### Density, mean nearest-neighbour distance, bulk modulus and formation energy of crystals that contain mercury: calculated values

Calculations were carried out with SIESTA at the AM05 level for 7 crystals that contain mercury. The density, mean nearest-neighbour distance, bulk modulus and formation energy obtained are listed below.

| crystal | structure | density (g/cm³) | mean nearest-neighbour distance (Å) | bulk modulus (GPa) | formation energy (eV/atom) |
|---|---|---|---|---|---|
| K4HgAsP | R3m | 3.00 | 2.95 | 17.6 | -0.46 |
| NaLiHgTe2 | P-4m2 | 5.36 | 2.90 | 33.4 | -0.58 |
| NaAgHgTe2 | P-4m2 | 6.63 | 2.87 | 38.5 | -0.27 |
| ZnHg2Te3 | P3m1 | 6.95 | 2.77 | 39.8 | -0.19 |
| LaAl3Hg | I4mm | 6.58 | 2.74 | 82.7 | -0.48 |
| Hg4SeS3 | P-43m | 7.46 | 2.59 | 54.7 | -0.25 |
| TiHgN2 | P3m1 | 8.11 | 1.95 | 135.8 | -0.52 |

The density ranges from 3.00 g/cm³ for K4HgAsP to 8.11 g/cm³ for TiHgN2. A larger mean nearest-neighbour distance is, in most cases, accompanied by a lower density. Not every pair fits. For NaAgHgTe2 the mean nearest-neighbour distance is 2.87 Å and the density is 6.63 g/cm³. For LaAl3Hg they are 2.74 Å and 6.58 g/cm³. The density of NaAgHgTe2 is higher, although its mean nearest-neighbour distance is larger.